Formation energy and volume per atom for crystals that contain niobium

This table holds formation energy and volume per atom of 7 crystals that contain niobium. None of it is measured. I calculated everything with PBEsol in VASP.

```
crystal             formation energy (eV/atom)  volume per atom (Å³)
ZrTaNbGa9 (Cm)                         -0.3810                 15.84
TaNb4VC2N4 (Cm)                        -0.9883                 10.49
TaNb3Sb2As2 (Cm)                       -0.4292                 18.88
RbNbBr3 (P6_3/mmc)                     -1.2174                 29.00
Nb3Sn (Cu3Au type)                     -0.1199                 18.16
Ti2TaNbB8 (Pmmm)                       -0.9597                  8.72
Na3LiNb4N8 (R-3m)                      -0.9475                 11.46
```

The volume per atom ranges from 8.72 Å³ for Ti2TaNbB8 to 29.00 Å³ for RbNbBr3. There is no obvious link between the volume per atom and the formation energy in these data. Crystals that contain tantalum (4 of them) show a mean volume per atom of 13.48 Å³. The others show 19.54 Å³.